Computed maximum atomic spin moment, distance to the site's neighbours and density of states near the Fermi level of point defects in crystals that contain gold

Below are the maximum atomic spin moment, distance to the site's neighbours and density of states near the Fermi level of 8 point defects in crystals that contain gold. All values come from PBEsol calculations run in VASP.

```json
[
  {"crystal": "Cu7Ag2Au3", "crystal structure": "P-4m2", "defect": "14.3% Mn", "max. spin moment of an atom (μB)": 3.881, "mean distance to neighbours (Å)": 2.7473, "DOS within 0.4 eV of the Fermi level (states/eV per atom)": 0.357},
  {"crystal": "Mn2Co3Au3", "crystal structure": "P-4m2", "defect": "16.7% Ni", "max. spin moment of an atom (μB)": 3.657, "mean distance to neighbours (Å)": 2.6175, "DOS within 0.4 eV of the Fermi level (states/eV per atom)": 0.791},
  {"crystal": "AuPt3", "crystal structure": "Cu3Au type", "defect": "Co-doped, cell of 32 atoms", "max. spin moment of an atom (μB)": 2.113, "mean distance to neighbours (Å)": 2.7318, "DOS within 0.4 eV of the Fermi level (states/eV per atom)": 1.101},
  {"crystal": "Ni4CuAuSn2", "crystal structure": "R-3m", "defect": "25% Fe", "max. spin moment of an atom (μB)": 2.076, "mean distance to neighbours (Å)": 2.7588, "DOS within 0.4 eV of the Fermi level (states/eV per atom)": 0.734},
  {"crystal": "Au", "crystal structure": "fcc", "defect": "12.5% Co", "max. spin moment of an atom (μB)": 1.771, "mean distance to neighbours (Å)": 2.8505, "DOS within 0.4 eV of the Fermi level (states/eV per atom)": 0.722},
  {"crystal": "Co2AuSn", "crystal structure": "P-6m2", "defect": "12.5% Pd", "max. spin moment of an atom (μB)": 1.195, "mean distance to neighbours (Å)": 2.5564, "DOS within 0.4 eV of the Fermi level (states/eV per atom)": 1.139},
  {"crystal": "NiAuO2", "crystal structure": "P-4m2", "defect": "25% Cl", "max. spin moment of an atom (μB)": 0.558, "mean distance to neighbours (Å)": 2.2523, "DOS within 0.4 eV of the Fermi level (states/eV per atom)": 0.648},
  {"crystal": "TiAu2", "crystal structure": "I4/mmm", "defect": "11.1% Ta", "max. spin moment of an atom (μB)": 0.311, "mean distance to neighbours (Å)": 2.8129, "DOS within 0.4 eV of the Fermi level (states/eV per atom)": 0.654}
]
```

At 3.881 μB, the maximum atomic spin moment of Cu7Ag2Au3 with 14.3% Mn is the largest in the set. The maximum atomic spin moment of TiAu2 with 11.1% Ta, 0.311 μB, is the smallest. No consistent trend links the density of states near the Fermi level to the maximum atomic spin moment across these crystals.